## Surface energy, ionisation energy and band gap of films with (010) faces

For 18 films with (010) faces, the table reports the surface energy, ionisation energy and band gap. These are calculated values: GPAW 26.7.0 was used with PBEsol throughout.

| crystal | crystal structure | film | surface energy (J/m²) | ionisation energy (eV) | band gap (eV) |
|---|---|---|---|---|---|
| ZnSb(010) | Pbca | 7.7 Å | 0.44 | 4.495 | 0.5 |
| Cs2HfS3(010) | P2_1/m | 3.9 Å | 0.15 | 4.610 | 2.4 |
| GaIn3As4(010) | Cm | 6.3 Å | 0.60 | 4.953 | 0.3 |
| In4SbAsP2(010) | Cm | 8.6 Å | 0.52 | 4.977 | 1.0 |
| Si2P2S(010) | Cmc2_1 | 6.3 Å | 0.26 | 5.010 | 0.8 |
| ScAl3N4(010) | Cm | 6.4 Å | 1.89 | 5.077 | 2.6 |
| In6AsP5(010) | Cm | 6.3 Å | 0.74 | 5.114 | 0.4 |
| Al2In2BAs5(010) | Cm | 7.9 Å | 0.60 | 5.178 | 0.8 |
| AlBP2(010) | Cm | 6.6 Å | 1.03 | 5.254 | 0.9 |
| NaHS(010) | P2_1/m | 9.0 Å | 0.28 | 5.439 | 3.1 |
| Li2ScBiS4(010) | C2/m | 7.6 Å | 0.61 | 5.533 | 2.3 |
| ZnCd3Se4(010) | Cm | 10.5 Å | 0.30 | 5.761 | 1.5 |
| Zn2SeS(010) | Cm | 9.7 Å | 0.41 | 5.882 | 2.2 |
| LiC(010) | Immm | 7.2 Å | 0.95 | 6.160 | 2.5 |
| ZnSiS3(010) | Cc | 5.6 Å | 0.51 | 6.359 | 1.7 |
| CsSO2F(010) | Pnma | 6.3 Å | 0.16 | 6.362 | 4.4 |
| TaAlO4(010) | Pbcn | 11.3 Å | 1.36 | 7.129 | 3.3 |
| CaCl2(010) | Pnnm | 12.8 Å | 0.28 | 7.837 | 5.3 |

CaCl2(010) has the highest ionisation energy in this set, 7.837 eV, while ZnSb(010) has the lowest, 4.495 eV. As a general tendency, the band gap is larger where the ionisation energy is higher. Compare Al2In2BAs5(010) with Cs2HfS3(010). Although Al2In2BAs5(010) has the higher ionisation energy (5.178 eV, against 4.610 eV for Cs2HfS3(010)), its band gap of 0.8 eV is smaller than the 2.4 eV of Cs2HfS3(010). ScAl3N4(010) and In6AsP5(010) have nearly the same ionisation energy (5.077 eV and 5.114 eV), but clearly different values of the band gap: 2.6 eV and 0.4 eV.